Crystals of space group Fm-3m: computed volume per atom and density

For 14 crystals of space group Fm-3m, volume per atom and density were calculated with PET-MAD-S 1.6 in UPET 0.3.1. The table sums up what came out. The mean atomic mass in the table is not a calculated result. It follows directly from the formula.

| crystal | volume per atom (Å³) | mean atomic mass (u) | density (g/cm³) |
|---|---|---|---|
| RbK2BiI6 | 53.7 | 113.40 | 3.506 |
| RbK2BiBr6 | 43.5 | 85.21 | 3.252 |
| RbK2BiCl6 | 37.8 | 58.53 | 2.569 |
| K2TaBr6 | 31.7 | 82.06 | 4.293 |
| LuYF6 | 19.9 | 47.23 | 3.951 |
| Cs2KAgF6 | 19.7 | 52.68 | 4.431 |
| Cs2NaYF6 | 18.3 | 49.17 | 4.450 |
| Zr6Al16Co7 | 14.8 | 47.99 | 5.378 |
| ZrSnPb2O6 | 13.9 | 72.03 | 8.582 |
| TaPb2AsO6 | 13.7 | 76.63 | 9.297 |
| Ca3WO6 | 13.6 | 40.01 | 4.886 |
| AlCu3 | 12.0 | 54.41 | 7.501 |
| BiF3 | 11.6 | 66.49 | 9.501 |
| Na2ZnHgH6 | 11.0 | 31.80 | 4.809 |

In most cases a higher density goes along with a smaller volume per atom. ZrSnPb2O6 goes against this: its density is higher than that of Na2ZnHgH6 (8.582 g/cm³ against 4.809 g/cm³), yet its volume per atom is larger (13.9 Å³ against 11.0 Å³). Na2ZnHgH6 packs its atoms more tightly, but ZrSnPb2O6 is still denser. Its atoms average 72.03 u, while those of Na2ZnHgH6 average 31.80 u. A further case is RbK2BiI6. With 3.506 g/cm³, it has the higher density compared with 2.569 g/cm³ for RbK2BiCl6, yet its volume per atom of 53.7 Å³ is larger than the 37.8 Å³ found for RbK2BiCl6. The higher density of RbK2BiI6 comes entirely from heavier atoms. Its mean atomic mass is 113.40 u, against 58.53 u for RbK2BiCl6, which more than makes up for its larger volume per atom.